Listed below are 14 crystals that contain oxygen. Their volume per atom and density were calculated in UPET with PET-OMAD-S. The mean atomic mass is not a calculated result. It follows from the formula.

| crystal | structure | volume per atom (Å³) | density (g/cm³) | mean atomic mass (u) |
|---|---|---|---|---|
| LiGeBO4 | I-4 | 10.0 | 3.7 | 22.05 |
| AlGa2InO6 | R3 | 10.1 | 6.2 | 37.72 |
| Ti3GeO8 | Cmmm | 10.1 | 4.7 | 28.69 |
| TaNbW2O8 | Cmmm | 11.4 | 9.4 | 64.13 |
| TaNb2WO8 | P-1 | 11.5 | 8.2 | 56.55 |
| VSbO4 | P4/nbm | 11.8 | 5.6 | 39.45 |
| AlIn3Cu4O8 | P2/m | 12.7 | 6.2 | 47.10 |
| VInO4 | I-4m2 | 12.7 | 5.0 | 38.29 |
| Cu7AgO4 | P2/m | 13.0 | 6.5 | 51.39 |
| Ba2ZrGeO6 | Fm-3m | 13.1 | 6.8 | 53.45 |
| Zr3TiO8 | C222 | 13.4 | 4.6 | 37.46 |
| TaInO4 | Cmcm | 14.8 | 6.7 | 59.96 |
| BaSr2TiWO8 | R3m | 15.5 | 5.5 | 51.71 |
| VTlO3 | Pbcm | 16.3 | 6.2 | 60.66 |

Of all entries, TaNbW2O8 has the highest density and LiGeBO4 the lowest density, with 9.4 g/cm³ and 3.7 g/cm³. Density and mean atomic mass tend to rise together in this table. An exception is AlGa2InO6: its density is higher than that of BaSr2TiWO8 (6.2 g/cm³ against 5.5 g/cm³), yet its mean atomic mass is lower (37.72 u against 51.71 u). BaSr2TiWO8 has heavier atoms than AlGa2InO6 yet is less dense. The reason is the volume per atom, 15.5 Å³ against 10.1 Å³. For the 3 crystals that contain tantalum, the mean density is 8.1 g/cm³, compared with 5.5 g/cm³ for the rest.